## Crystals that contain oxygen: band gaps

The table below lists band gaps for 10 crystals that contain oxygen, calculated with MVS in VASP 6.6.1. The structures used here come from earlier relaxations with HSE06. The mean atomic mass needs no calculation, since it follows from the formula of each crystal.

| crystal | band gap (eV) | mean atomic mass (u) |
|---|---|---|
| Lu2VBiO8 (I-4) | 2.79 | 61 |
| BaCaInRuO6 (F-43m) | 1.10 | 49 |
| LuVO4 (I4_1/a) | 3.14 | 48 |
| Ca2RuBiO6 (Fm-3m) | 0.00 | 49 |
| BaCaRuBO6 (F-43m) | 0.29 | 39 |
| ZrO2 (P2_1/c) | 4.35 | 41 |
| Ta2O5 (Cmmm) | 2.95 | 63 |
| RuPb2BiO6 (Fm-3m) | 0.00 | 82 |
| SrCaO2 (P-3m1) | 3.68 | 40 |
| BaCaAlRuO6 (F-43m) | 0.61 | 40 |

Knowing the band gap of a crystal here says little about its mean atomic mass. The mean band gap is 0.40 eV for the 5 crystals that contain ruthenium and 3.38 eV for the rest.